Calculated maximum atomic spin moment and maximum gap near the Fermi level of point defects in crystals that contain potassium

This table holds 8 point defects in crystals that contain potassium. Each row gives the maximum atomic spin moment and maximum gap near the Fermi level, calculated with HSEsol in the unnamed code. We take the structures as relaxed with r2SCAN.

| crystal | crystal structure | defect | max. spin moment of an atom (μB) | max. gap near the Fermi level (eV) |
|---|---|---|---|---|
| K3NaSe2O8 | P-3m1 | Nb-doped, cell of 42 atoms | 0.6 | 5.1 |
| K2CO3 | C2/c | 12.5% B | 0.2 | 4.1 |
| K2MgZnF6 | Fm-3m | 25% Tl | 0.2 | 3.4 |
| K2WO4 | C2/m | W vacancy, cell of 27 atoms | 1.5 | 3.3 |
| KCrO2 | C2/m | H interstitial, cell of 33 atoms | 2.7 | 2.8 |
| KNiF3 | cubic perovskite | Ni vacancy, cell of 39 atoms | 1.7 | 2.7 |
| Rb3KH2F2 | I4/mmm | H vacancy, cell of 31 atoms | 0.0 | 2.5 |
| KNaSe | half-Heusler | As-doped, cell of 24 atoms | 0.6 | 1.5 |

Compare the maximum atomic spin moment with the maximum gap near the Fermi level. No clear trend links them in this set. The H interstitial in KCrO2 has the largest maximum atomic spin moment in the table, at 2.7 μB. The H vacancy in Rb3KH2F2 has the smallest, at 0.0 μB.